### Computed band gap and volume per atom of crystals of space group P4_2/mnm

This page collects 10 crystals of space group P4_2/mnm together with their band gap and volume per atom, which we calculated with r2SCAN using the unnamed code.

| crystal | band gap (eV) | volume per atom (Å³) |
|---|---|---|
| ZnSe | 2.0 | 23.90 |
| AlW2 | 0.0 | 15.16 |
| Ga3Ru | 0.6 | 17.55 |
| AlP | 2.2 | 21.50 |
| SiO2 | 6.5 | 7.79 |
| CuO | 0.0 | 11.71 |
| ScN | 2.4 | 14.81 |
| V8N | 0.0 | 12.38 |
| MnF2 | 3.0 | 13.00 |
| TaO2 | 0.0 | 11.71 |

Knowing the volume per atom of a crystal here does not tell you much about its band gap, since the two are not related in any obvious way. Of all the crystals in the table, ZnSe has the largest volume per atom at 23.90 Å³, while SiO2 has the smallest at 7.79 Å³.